**Crystals that contain chlorine: calculated Young's modulus and bulk modulus**

Using UPET with PET-OMAD-S, we obtained the Young's modulus and bulk modulus of 16 crystals that contain chlorine, listed below.

\begin{tabular}{lrr}
\hline
crystal & Young's modulus (GPa) & bulk modulus (GPa) \\
\hline
Tl2BrCl (Imma) & 18.0 & 21.46 \\
CsPbBr2Cl (P4/mmm) & 20.7 & 21.90 \\
K6ICl5 (Cmmm) & 22.3 & 17.25 \\
K3BrCl2 (I4/mmm) & 22.5 & 16.75 \\
Cd2AsCl (R3m) & 22.6 & 29.42 \\
RbKCl2 (P4/mmm) & 22.7 & 16.55 \\
Cs2RbCl3 (P-3m1) & 25.9 & 18.44 \\
Sn2SbCl (P-6m2) & 28.3 & 39.43 \\
Cu4BrCl3 (P-43m) & 29.6 & 60.67 \\
BeCl2 (P3\_121) & 35.2 & 21.63 \\
Cs2Ca2BrCl5 (Cmmm) & 35.3 & 25.44 \\
Zn2CdHgP2BrCl (Cm) & 36.3 & 34.68 \\
Zn4Cd2Hg2P4Br3Cl (Fmm2) & 39.7 & 38.79 \\
Pb2NCl (R-3m) & 59.8 & 57.75 \\
Pt2NCl (P-4m2) & 62.2 & 139.42 \\
Ca6As2Br3Cl3 (P4mm) & 62.7 & 39.08 \\
\hline
\end{tabular}

At the two ends of the Young's modulus range sit Ca6As2Br3Cl3, with 62.7 GPa, and Tl2BrCl, with 18.0 GPa. The bulk modulus and the Young's modulus broadly rise together: where the bulk modulus is higher, the Young's modulus is mostly higher.

An exception appears for Tl2BrCl and RbKCl2, where Tl2BrCl has the higher bulk modulus (21.46 GPa against 16.55 GPa) but a lower Young's modulus (18.0 GPa against 22.7 GPa). On average, the Young's modulus is 22.5 GPa for the 3 crystals that contain potassium and 36.6 GPa for the others.